### Crystals of space group C2/m that contain selenium: lattice parameter b and volume per atom

For 6 crystals of space group C2/m that contain selenium, the table gives the lattice parameter b and volume per atom obtained from PBE+D4 calculations in CP2K 2026.2.

```
crystal      b (Å)  volume per atom (Å³)
BiSbTe2Se   4.2596                31.092
Bi2TeSe2    4.2390                30.267
Bi4Te2Se3S  4.2187                29.909
Sb2Se3      3.9965                26.490
As2Te2Se    3.9555                26.045
As2Se3      3.7589                23.069
```

Of all entries, BiSbTe2Se shows the largest volume per atom and As2Se3 the smallest, with 31.092 Å³ and 23.069 Å³ respectively. The order by lattice parameter b and the order by volume per atom are identical, without exception. On average, the volume per atom is 30.423 Å³ for the 3 crystals that contain bismuth and 25.201 Å³ for the rest.